Here we turn to 6 crystals of space group P-4m2. Their band gap and effective electron mass, as listed in the table, come from calculations with rev-vdW-DF2 performed in CP2K 2026.2. Relaxation of the crystal structures had been carried out with PBE before the present calculations. As for the mean atomic mass, it follows from the formula alone and is not a product of the calculations.

```json
[
  {"crystal": "LuTaN2F2", "band gap (eV)": 2.192, "electron mass (mₑ)": 0.81, "mean atomic mass (u)": 70},
  {"crystal": "TaInN2F2", "band gap (eV)": 1.167, "electron mass (mₑ)": 0.29, "mean atomic mass (u)": 60},
  {"crystal": "YTaN2F2", "band gap (eV)": 1.929, "electron mass (mₑ)": 0.74, "mean atomic mass (u)": 56},
  {"crystal": "ScTaN2F2", "band gap (eV)": 2.430, "electron mass (mₑ)": 1.04, "mean atomic mass (u)": 49},
  {"crystal": "Ga4P3N", "band gap (eV)": 0.407, "electron mass (mₑ)": 0.07, "mean atomic mass (u)": 48},
  {"crystal": "Si3GeO8", "band gap (eV)": 4.578, "electron mass (mₑ)": 0.72, "mean atomic mass (u)": 24}
]
```

- Within this set, ScTaN2F2 shows the largest effective electron mass and Ga4P3N the smallest.
- Broadly speaking, effective electron mass and band gap move together: the crystals whose effective electron mass is larger mostly show a larger band gap.
- A comparison of LuTaN2F2 with Si3GeO8 runs the other way. With 0.81 mₑ against 0.72 mₑ, the effective electron mass of LuTaN2F2 is larger, while its band gap, 2.192 eV against 4.578 eV, is smaller.